Volume per atom and maximum atomic spin moment of crystals that contain iron

Unnamed-code calculations at the PBE level supplied the volume per atom and maximum atomic spin moment of the 13 crystals that contain iron collected here.

| crystal | structure | volume per atom (Å³) | max. spin moment of an atom (μB) |
|---|---|---|---|
| Li2MnFeAs2O8 | Pmc2_1 | 11.736 | 4.1 |
| FeCuC2O6 | R-3 | 9.813 | 3.7 |
| FeAuSeO | P4/nmm | 16.931 | 3.2 |
| MnFePt | I4mm | 13.515 | 3.1 |
| FeCuIr4Se8 | F-43m | 20.400 | 3.0 |
| Fe3CoNiPd | Amm2 | 12.210 | 2.9 |
| Fe3NiPt | P2/c | 12.634 | 2.8 |
| Fe2CoNi | Amm2 | 11.410 | 2.7 |
| FeCo | Fd-3m | 11.396 | 2.5 |
| Ba4FeNiO8 | Pc | 17.143 | 2.4 |
| CrAlFeSb | P2_1 | 15.361 | 2.1 |
| FeCoB2 | Pbcm | 7.869 | 1.0 |
| V2MnFe | P4/mmm | 11.844 | 0.9 |

No clear link between volume per atom and maximum atomic spin moment emerges from these rows.